Table 1 lists the maximum atomic spin moment and change in volume per atom of 10 point defects in crystals that contain nitrogen. I calculated all values with PBE in VASP 6.6.1.

```
crystal    crystal structure                      defect  max. spin moment of an atom (μB)  change in volume (%)
Zr2HfCrN4                R3m  Ni-doped, cell of 32 atoms                              2.26                  1.44
Ge5SnN8                 R-3m                      20% Ga                              0.13                  1.42
Fe3N                  P6_322   O-doped, cell of 24 atoms                              2.40                  1.12
Mg2SiSnN4                I-4   C-doped, cell of 32 atoms                              0.34                  1.12
Ta3NbN4O4                 Cm                     12.5% C                              0.25                  0.93
Al2InN3               Cmc2_1  Cd-doped, cell of 36 atoms                              0.24                  0.37
Ge2SnN4                   Cc  Al-doped, cell of 28 atoms                              0.10                  0.20
Ge3N4                  I-43d  Al-doped, cell of 28 atoms                              0.06                  0.16
Si2GeN4                I-42d  Al-doped, cell of 28 atoms                              0.06                  0.09
Si3N4                  I-43d   B-doped, cell of 28 atoms                              0.07                 -2.55
```

At 1.44 %, the change in volume per atom of Ni-doped Zr2HfCrN4 is the largest in the table. The smallest change in volume per atom, -2.55 %, belongs to B-doped Si3N4. On the whole, the maximum atomic spin moment rises with the change in volume per atom: where the change in volume per atom is larger, the maximum atomic spin moment is mostly larger too.

I find a departure from this tendency in Ge5SnN8 with 20% Ga and Ta3NbN4O4 with 12.5% C. The change in volume per atom is 1.42 % for Ge5SnN8 with 20% Ga and 0.93 % for Ta3NbN4O4 with 12.5% C, so it is larger for Ge5SnN8 with 20% Ga, yet the maximum atomic spin moment of Ge5SnN8 with 20% Ga, 0.13 μB, is smaller than the 0.25 μB of Ta3NbN4O4 with 12.5% C. The 3 crystals that contain silicon have a mean change in volume per atom of -0.45 %, compared with 0.81 % for the remaining ones. A similar change in volume per atom does not imply a similar maximum atomic spin moment here. The change in volume per atom of Ni-doped Zr2HfCrN4 is 1.44 % and that of Ge5SnN8 with 20% Ga is 1.42 %, but their maximum atomic spin moments are 2.26 μB and 0.13 μB.